Results for crystals that contain aluminium: mean nearest-neighbour distance and elastic constant C33

For 9 crystals that contain aluminium, the mean nearest-neighbour distance and elastic constant C33 were calculated with PBEsol, using VASP, and are collected in the table.

```
crystal     structure  mean nearest-neighbour distance (Å)  C33 (GPa)
Al3PtRhIr        P4mm                                 2.60     253.36
ThAl8Cu4       I4/mmm                                 2.63     176.42
NbAl3          I4/mmm                                 2.70     284.83
AlGaNiPd         P4mm                                 2.52     201.15
CaAl2Te4        P-42m                                 2.69      34.77
ZrAlC2           R-3m                                 2.23     311.35
ScAl2InSe6         R3                                 2.57     116.12
TaAlRu2        P4/mmm                                 2.64     448.38
YScAl2N4        P-42m                                 2.00     205.21
```

No clear relation between the mean nearest-neighbour distance and the elastic constant C33 is seen in this table.